### Table of Poisson's ratio, bulk modulus, longitudinal speed of sound and Debye temperature for crystals of space group I4/mmm

We use Quantum ESPRESSO to calculate, with PBEsol, the Poisson's ratio, bulk modulus, longitudinal speed of sound and Debye temperature of 7 crystals of space group I4/mmm. The table collects the results.

| crystal | Poisson's ratio | bulk modulus (GPa) | longitudinal speed of sound (km/s) | elastic Debye temperature (K) |
|---|---|---|---|---|
| Cs5KTe2H2 | 0.207 | 14 | 2.5 | 150 |
| Rb2HgO2 | 0.304 | 28 | 2.8 | 174 |
| K2HgO2 | 0.292 | 33 | 3.3 | 216 |
| Na2HgO2 | 0.285 | 47 | 3.6 | 265 |
| CaGe2 | 0.339 | 56 | 4.1 | 247 |
| SrRu2P2 | 0.235 | 92 | 5.1 | 380 |
| Mg2ZnO3 | 0.242 | 168 | 8.1 | 734 |

Mg2ZnO3 has the highest bulk modulus in the table, 168 GPa, and Cs5KTe2H2 has the lowest bulk modulus, 14 GPa. The ranking by bulk modulus matches the ranking by longitudinal speed of sound at every place. Splitting the table, we find a mean bulk modulus of 36 GPa among the 3 crystals that contain mercury and 82 GPa among the remaining ones.